The table lists 11 point defects in crystals that contain germanium with their defect formation energy, outward shift of the neighbours and maximum shift of a host atom. All values were calculated with rev-vdW-DF2 in VASP.

```
crystal      crystal structure                                             defect  defect formation energy (eV)  mean outward shift of neighbours (Å)  max. shift of a host atom (Å)
Ge4SnTe4Se                 R3m         Te vacancy (site 1 of 4), cell of 29 atoms                           2.5                                  -0.2                           0.46
Ge3SnS4                     Pm          S vacancy (site 2 of 4), cell of 31 atoms                           2.5                                  -0.3                           0.43
Ge2TeSe                    R3m                       Te vacancy, cell of 27 atoms                           2.4                                  -0.2                           0.36
GeSb2Te2S2                 R3m         Sb vacancy (site 1 of 2), cell of 27 atoms                           0.8                                   0.1                           0.29
SiGeO4                   P-4m2                       Si vacancy, cell of 23 atoms                          13.8                                  -0.1                           0.26
YGe2SbTe5                 P3m1                Te-on-Sb antisite, cell of 36 atoms                           1.1                                   0.1                           0.22
GaGe2SbTe5                P3m1                Te-on-Ga antisite, cell of 36 atoms                           0.6                                   0.1                           0.19
GeBi2Te2Se2                R3m  Te-on-Se antisite (6-fold site), cell of 28 atoms                           0.5                                   0.1                           0.17
GeBi2Sb2Te7               P3m1         Sb vacancy (site 1 of 2), cell of 35 atoms                           2.1                                  -0.1                           0.16
GeSb2Se4                     –  Se vacancy (site 2 of 4), sheet, cell of 27 atoms                           1.6                                  -0.1                           0.15
Ge2SbAsTe5                P3m1                Sb-on-As antisite, cell of 36 atoms                          -0.3                                   0.1                           0.13
```

The defect formation energy ranges from -0.3 eV for the Sb-on-As antisite in Ge2SbAsTe5 to 13.8 eV for the Si vacancy in SiGeO4. Crystals with a larger outward shift of the neighbours tend to have a lower defect formation energy. The rule is not strict.

The Si vacancy in SiGeO4 is an exception. Its outward shift of the neighbours is larger than that of the Te vacancy in Ge2TeSe (-0.1 Å against -0.2 Å). Yet its defect formation energy is higher: 13.8 eV against 2.4 eV. Split the table in two. The 8 crystals that contain tellurium have a mean defect formation energy of 1.2 eV. The others have a mean of 6.0 eV. Each defect carries no charge. The energies assume atoms are exchanged with the pure elements.